I've put the lattice parameter a, minimum direct gap, formation energy and density of 8 crystals of space group I4_1/a into the table below. The figures come from PBEsol calculations run in ABINIT.

| crystal | a (Å) | minimum direct gap (eV) | formation energy (eV/atom) | density (g/cm³) |
|---|---|---|---|---|
| MoPbO4 | 5.4296 | 2.69 | -1.845 | 6.9 |
| VInO4 | 4.8983 | 1.73 | -2.051 | 5.8 |
| YAsO4 | 4.9819 | 3.99 | -2.455 | 5.5 |
| VAlO4 | 4.5094 | 2.09 | -2.493 | 4.0 |
| CaMoO4 | 5.2021 | 3.34 | -2.597 | 4.3 |
| YVO4 | 5.0032 | 2.80 | -3.086 | 4.9 |
| YNbO4 | 5.1684 | 4.04 | -3.252 | 5.6 |
| YTaO4 | 5.1667 | 4.73 | -3.348 | 7.7 |

Of all the crystals here, YTaO4 has the largest minimum direct gap (4.73 eV) and VInO4 the smallest (1.73 eV). In most cases a larger minimum direct gap goes with a lower formation energy, although there are exceptions. YAsO4 has a larger minimum direct gap than YVO4 (3.99 eV against 2.80 eV), but its formation energy, -2.455 eV/atom, is higher than that of YVO4, -3.086 eV/atom. With a minimum direct gap of 3.99 eV, YAsO4 is very close to YNbO4 at 4.04 eV. Their formation energy is another matter, at -2.455 eV/atom and -3.252 eV/atom respectively.